The table lists band gap and formation energy for 11 crystals of space group P2/c, calculated at the r2SCAN+D3(BJ) level with GPAW 26.7.0.

| crystal | band gap (eV) | formation energy (eV/atom) |
|---|---|---|
| HfCl4 | 4.32 | -2.1628 |
| ZrCl4 | 3.96 | -2.1592 |
| ZrBr4 | 3.14 | -1.8360 |
| HfBr4 | 3.50 | -1.8215 |
| Mg2SO4 | 0.99 | -1.6379 |
| ZrI4 | 2.11 | -1.3830 |
| Cd2SO4 | 2.06 | -1.2850 |
| Zn2SO4 | 3.07 | -1.2731 |
| SnCl4 | 2.93 | -1.1622 |
| Cu2SO4 | 1.06 | -0.8455 |
| Hg2TeO4 | 0.77 | -0.6881 |

The formation energy is highest for Hg2TeO4, at -0.6881 eV/atom, and lowest for HfCl4, at -2.1628 eV/atom. Where the band gap is larger, the formation energy is usually lower. SnCl4 and Mg2SO4 run against this trend. The band gap of SnCl4 is larger (2.93 eV against 0.99 eV), but its formation energy is higher (-1.1622 eV/atom against -1.6379 eV/atom).